**Computed effective electron mass and band gap for crystals that contain carbon**

Below are 6 crystals that contain carbon with their effective electron mass and band gap, calculated with rSCAN using Quantum ESPRESSO. All structures had been relaxed with r2SCAN before these calculations.

```
crystal  structure  electron mass (mₑ)  band gap (eV)
SiC       wurtzite               0.352            2.7
Y3CF5        P-62m               0.657            1.5
Y3CCl5       P-62m               0.482            1.3
Cs2PtC2      P-3m1               0.328            1.3
K2PtC2       P-3m1               0.249            1.0
CsKPtC2       P2/m               0.249            0.7
```

On the whole, the effective electron mass and the band gap rise together, though not in every case. Y3CF5 and SiC run the other way. The effective electron mass of Y3CF5, at 0.657 mₑ, is larger than the 0.352 mₑ of SiC, yet the band gap of Y3CF5 is smaller, at 1.5 eV against 2.7 eV.